## Listing of density, heat capacity at 300 K and linear thermal expansion coefficient at 300 K for crystals that contain magnesium

We calculate density, heat capacity at 300 K and linear thermal expansion coefficient at 300 K for 11 crystals that contain magnesium with PBEsol, using VASP, and list them below.

```json
[
  {"crystal": "LiMgN (half-Heusler)", "density (g/cm³)": 2.5, "isobaric heat capacity at 300 K (J/(K·mol of atoms))": 18, "linear thermal expansion at 300 K (×10⁻⁶/K)": 13.2},
  {"crystal": "Mg2TiSnO6 (R3)", "density (g/cm³)": 4.8, "isobaric heat capacity at 300 K (J/(K·mol of atoms))": 19, "linear thermal expansion at 300 K (×10⁻⁶/K)": 7.9},
  {"crystal": "MgSiAs2 (I-42d)", "density (g/cm³)": 3.6, "isobaric heat capacity at 300 K (J/(K·mol of atoms))": 22, "linear thermal expansion at 300 K (×10⁻⁶/K)": 2.9},
  {"crystal": "MgZnSe2 (R3m)", "density (g/cm³)": 4.2, "isobaric heat capacity at 300 K (J/(K·mol of atoms))": 23, "linear thermal expansion at 300 K (×10⁻⁶/K)": 6.2},
  {"crystal": "Mg3As2 (C2/m)", "density (g/cm³)": 3.5, "isobaric heat capacity at 300 K (J/(K·mol of atoms))": 24, "linear thermal expansion at 300 K (×10⁻⁶/K)": 16.5},
  {"crystal": "Mg2AuRh (P4/mmm)", "density (g/cm³)": 9.2, "isobaric heat capacity at 300 K (J/(K·mol of atoms))": 24, "linear thermal expansion at 300 K (×10⁻⁶/K)": 13.5},
  {"crystal": "Mg8GePb3 (Pm-3m)", "density (g/cm³)": 4.9, "isobaric heat capacity at 300 K (J/(K·mol of atoms))": 24, "linear thermal expansion at 300 K (×10⁻⁶/K)": 18.1},
  {"crystal": "Mg4AgAu3 (Im-3m)", "density (g/cm³)": 9.5, "isobaric heat capacity at 300 K (J/(K·mol of atoms))": 25, "linear thermal expansion at 300 K (×10⁻⁶/K)": 19.3},
  {"crystal": "MgZnSn (half-Heusler)", "density (g/cm³)": 5.4, "isobaric heat capacity at 300 K (J/(K·mol of atoms))": 25, "linear thermal expansion at 300 K (×10⁻⁶/K)": 19.3},
  {"crystal": "Mg4Ag4BiSb3 (P-43m)", "density (g/cm³)": 6.6, "isobaric heat capacity at 300 K (J/(K·mol of atoms))": 25, "linear thermal expansion at 300 K (×10⁻⁶/K)": 16.4},
  {"crystal": "LuMg (CsCl type)", "density (g/cm³)": 6.6, "isobaric heat capacity at 300 K (J/(K·mol of atoms))": 25, "linear thermal expansion at 300 K (×10⁻⁶/K)": 14.4}
]
```

Crystals with a higher density tend to have a higher heat capacity at 300 K as well. Exceptions exist, among them Mg2TiSnO6 and Mg3As2. The density of Mg2TiSnO6 is higher (4.8 g/cm³ versus 3.5 g/cm³), while its heat capacity at 300 K is lower (19 J/(K·mol of atoms) versus 24 J/(K·mol of atoms)). The density ranges from 2.5 g/cm³ for LiMgN to 9.5 g/cm³ for Mg4AgAu3.